## Maximum atomic spin moment, band gap and lattice parameter a computed for a set of crystals with the spinel structure

Below are the calculated maximum atomic spin moment, band gap and lattice parameter a of 13 crystals with the spinel structure. The calculations used r2SCAN as implemented in VASP 6.6.1. The mean atomic mass is not a result of the calculations, but follows directly from the chemical formula.

```
crystal,max. spin moment of an atom (μB),band gap (eV),mean atomic mass (u),a (Å)
LiV2O4,1.4,0.0,25,8.2330
LiMn2O4,2.4,0.0,26,8.0833
NaV2O4,1.5,0.0,27,8.5303
MgNi2O4,1.0,0.0,29,8.2039
LiCu2F4,0.4,0.0,30,8.5782
Ti2CoO4,2.4,0.0,31,8.4592
V2CoO4,2.7,0.0,32,8.3950
CoNi2O4,2.4,0.0,34,8.1448
MnCr2S4,4.3,1.1,41,10.1240
Cr2CuS4,3.0,0.0,42,9.8336
CoRh2O4,2.6,1.0,47,8.5055
Cr2CdSe4,3.2,0.8,76,10.8100
Cr2FeTe4,3.3,0.0,96,11.3414
```

Crystals with a higher mean atomic mass tend to have a larger lattice parameter a as well, though not in every case. A departure from this pattern is seen for CoNi2O4 and NaV2O4. Their mean atomic masses are 34 u and 27 u, so CoNi2O4 has the higher mean atomic mass, but the lattice parameters a are 8.1448 Å and 8.5303 Å, so the lattice parameter a of CoNi2O4 is smaller. The lattice parameter a ranges from 8.0833 Å for LiMn2O4 to 11.3414 Å for Cr2FeTe4. Among the 4 crystals that contain chromium, the lattice parameter a averages 10.5273 Å. For the remaining crystals, the average is 8.3481 Å.